**Calculated maximum atomic spin moment and gap between filled and empty levels of point defects in crystals that contain germanium**

The maximum atomic spin moment and gap between filled and empty levels of 8 point defects in crystals that contain germanium were computed with Quantum ESPRESSO, using LDA, and are shown in the following table. The calculations used structures that had first been relaxed with r2SCAN.

| crystal | crystal structure | defect | max. spin moment of an atom (μB) | gap between filled and empty levels (eV) |
|---|---|---|---|---|
| SiGe5N8 | I-4 | Ga-doped, cell of 28 atoms | 0.1 | 0.000 |
| GeO2 | P4_12_12 | Ge vacancy, cell of 23 atoms | 0.8 | 1.082 |
| SiGeN2O | Cc | 25% Ga | 0.2 | 0.000 |
| K2GeF6 | P-3m1 | F interstitial, cell of 28 atoms | 0.6 | 1.294 |
| GeC | P3m1 | 20% Sb | 0.4 | 0.048 |
| ZrHfGe2O8 | I-4 | 25% Ga | 0.1 | 0.000 |
| SiGeO4 | Cmmm | Ge vacancy, cell of 23 atoms | 0.0 | 0.000 |
| Mg14Ge5O24 | Pbam | Mg vacancy (site 6 of 6), cell of 85 atoms | 0.4 | 0.031 |

As a rule, the gap between filled and empty levels is larger where the maximum atomic spin moment is larger, though the rule is not strict. The tendency does not hold for the Ge vacancy in GeO2 and the F interstitial in K2GeF6. With 0.8 μB against 0.6 μB, the Ge vacancy in GeO2 has the larger maximum atomic spin moment, but with 1.082 eV against 1.294 eV, its gap between filled and empty levels is smaller. Averaged over the 3 crystals that contain silicon, the gap between filled and empty levels is 0.000 eV. The remaining crystals give a mean of 0.491 eV.